**Table: band gap and ionisation energy for films with (001) faces**

Below are 12 films with (001) faces with their band gap and ionisation energy, each calculated in ABINIT 10.8.3 using PBE.

```
crystal       crystal structure                    film  band gap (eV)  ionisation energy (eV)
KF(001)               rock salt                  13.6 Å            5.2                    5.98
LiAlO2(001)            P4_12_12                   9.4 Å            3.8                    6.29
Cs2CdF4(001)             I4/mmm                  14.9 Å            4.1                    5.59
RbF(001)              rock salt                  11.5 Å            4.8                    5.66
TlI(001)              rock salt                  10.7 Å            2.4                    5.37
KI(001)               rock salt                  18.0 Å            3.9                    5.73
AgBr(001)             rock salt                  14.6 Å            0.8                    5.43
Si(001)                 diamond        13.7 Å, H-capped            1.0                    4.93
MgO(001)              rock salt                   4.2 Å            3.3                    5.29
Hg(001)                     bcc                   7.6 Å            1.4                    5.34
Si2SnO6(001)                  –  8 Å, Sn at the surface            0.2                    4.69
Sc2AlN3(001)             I4/mmm                  19.6 Å            0.2                    3.12
```

The highest ionisation energy belongs to LiAlO2(001) (6.29 eV), the lowest to Sc2AlN3(001) (3.12 eV). A higher ionisation energy mostly goes with a larger band gap. Compare LiAlO2(001) with RbF(001): the ionisation energy of LiAlO2(001) is higher at 6.29 eV (against 5.66 eV), but its band gap of 3.8 eV is smaller than the 4.8 eV of RbF(001). A further exception involves AgBr(001) and MgO(001). Of the two, AgBr(001) has the higher ionisation energy (5.43 eV versus 5.29 eV) and yet the smaller band gap (0.8 eV versus 3.3 eV).